Using rVV10 in the unnamed code, we calculate the mean nearest-neighbour distance, maximum zone-centre phonon frequency without LO shift and band gap for each of 11 crystals of two elements. The table shows the values.

| crystal | mean nearest-neighbour distance (Å) | max. phonon at Γ, no LO shift (cm⁻¹) | band gap (eV) |
|---|---|---|---|
| FeS (P4/nmm) | 2.183 | 390.3 | 0.000 |
| In2Te3 (R-3m) | 3.011 | 132.7 | 0.000 |
| MgAu (CsCl type) | 2.876 | 184.7 | 0.000 |
| B3As (Cm) | 1.760 | 1162.8 | 0.000 |
| Bi2Te3 (R-3m) | 3.159 | 132.8 | 0.236 |
| InS (P6_3/mmc) | 2.567 | 276.6 | 0.287 |
| InS (R3m) | 2.567 | 276.7 | 0.355 |
| MoTe2 (R3m) | 2.765 | 268.8 | 0.710 |
| Y2O3 (P-3m1) | 2.288 | 490.6 | 4.091 |
| BN (zinc blende) | 1.575 | 1007.0 | 4.678 |
| CO (P2_13) | 1.136 | 2106.5 | 5.740 |

CO gives the smallest mean nearest-neighbour distance we find in this table, 1.136 Å, while Bi2Te3 gives the largest mean nearest-neighbour distance, 3.159 Å. In most cases, a higher maximum zone-centre phonon frequency without LO shift goes with a smaller mean nearest-neighbour distance. B3As and BN go against this tendency: B3As has the higher maximum zone-centre phonon frequency without LO shift (1162.8 cm⁻¹ against 1007.0 cm⁻¹), yet its mean nearest-neighbour distance is larger, 1.760 Å against 1.575 Å.